**Crystals that contain tin: bulk modulus, shear modulus and mean nearest-neighbour distance**

The 9 crystals that contain tin in the following table were each treated with PBE in Quantum ESPRESSO 7.5, and the table shows the calculated bulk modulus, shear modulus and mean nearest-neighbour distance.

```
crystal,bulk modulus (GPa),shear modulus (GPa),mean nearest-neighbour distance (Å)
GeSn (zinc blende),45,28,2.6893
SnPbTe2 (P4/mmm),40,26,3.2414
CsRbSnI6 (F-43m),8,3,3.2019
SiSn (zinc blende),57,37,2.6286
Si7Sn (P-43m),79,54,2.4115
AgSn2 (fluorite),55,4,2.9490
GeSnO3 (cubic perovskite),153,73,2.1910
IrSn2 (fluorite),112,34,2.7869
LaSnPb2 (P4/mmm),49,22,3.4808
```

GeSnO3 has the highest bulk modulus in the table, at 153 GPa, whereas the lowest bulk modulus belongs to CsRbSnI6, at 8 GPa. The shear modulus and the bulk modulus broadly move together. A crystal with a higher shear modulus will usually have a higher bulk modulus, though not always. The trend does not hold everywhere. Compare GeSn and AgSn2, with a shear modulus of 28 GPa and 4 GPa respectively. Although GeSn has the higher shear modulus, its bulk modulus of 45 GPa is lower than the 55 GPa found for AgSn2.